**Calculated defect formation energy and maximum shift of a host atom of point defects in crystals that contain silicon**

The following table summarises the defect formation energy and maximum shift of a host atom obtained so far for 9 point defects in crystals that contain silicon. Every value comes from a calculation with PET-OMat-S, run in UPET 0.3.1.

| crystal | crystal structure | defect | defect formation energy (eV) | max. shift of a host atom (Å) |
|---|---|---|---|---|
| TiSi3C4 | R3m | H interstitial, cell of 33 atoms | 0.149 | 0.14 |
| Si3Ge6SnPb2 | P31m | Pb vacancy, cell of 35 atoms | 0.927 | 0.76 |
| SiSnC2 | P3m1 | Sn-on-Si antisite (site 3 of 3), cell of 36 atoms | 1.417 | 0.22 |
| NbSiC2 | P6_3mc | Si-on-C antisite (next to 1 Nb and 3 Si), cell of 32 atoms | 1.685 | 0.67 |
| VSi2 | P6_422 | V vacancy, cell of 26 atoms | 2.037 | 0.11 |
| NiPdSi | P-62m | Si vacancy (next to 6 Ni and 3 Pd), cell of 26 atoms | 3.003 | 0.05 |
| SiC | P6_3mc | Si interstitial, cell of 49 atoms | 8.609 | 0.19 |
| Si2GeN4 | Cc | Si vacancy (site 1 of 2), cell of 27 atoms | 9.731 | 0.31 |
| Ge2SiN4 | I-42d | Si vacancy, cell of 27 atoms | 10.094 | 0.17 |

Of all the entries, the Pb vacancy in Si3Ge6SnPb2 shows the largest maximum shift of a host atom, namely 0.76 Å, and the Si vacancy in NiPdSi the smallest, namely 0.05 Å. We see no clear relation between the maximum shift of a host atom and the defect formation energy in this table. All defects considered here are neutral, with energies given for atoms exchanged with the pure elements.